### Results for nitrogen-doped crystals: change in volume per atom and distance to the site's neighbours

SevenNet was used to calculate change in volume per atom and distance to the site's neighbours at the SevenNet-l3i5 level for 10 nitrogen-doped crystals, and the table reports the values obtained.

| crystal | crystal structure | defect | change in volume (%) | mean distance to neighbours (Å) |
|---|---|---|---|---|
| YAuO2 | P6_3/mmc | N-doped, −1.5% biaxial strain in the (0001) plane, cell of 32 atoms | 0.246 | 2.200 |
| FeCo3S8 | R-3 | N-doped, cell of 24 atoms | −2.278 | 2.150 |
| MgO | rock salt | N-doped, cell of 32 atoms | 0.887 | 2.132 |
| Si | diamond | N-doped, cell of 54 atoms | −1.656 | 2.030 |
| GeC | P3m1 | N-doped, cell of 40 atoms | 0.176 | 2.024 |
| IrO2 | Pa-3 | N-doped, cell of 24 atoms | 0.186 | 1.980 |
| Al2AsP | R3m | N-doped, cell of 28 atoms | −4.316 | 1.971 |
| RuO2 | P4_2/mnm | N-doped, cell of 24 atoms | 0.328 | 1.918 |
| TiO2 | P3_121 | N-doped, cell of 27 atoms | 0.317 | 1.832 |
| Cu2O | Pn-3m | N-doped, cell of 24 atoms | 0.120 | 1.807 |

In this set of crystals, change in volume per atom shows no clear dependence on distance to the site's neighbours.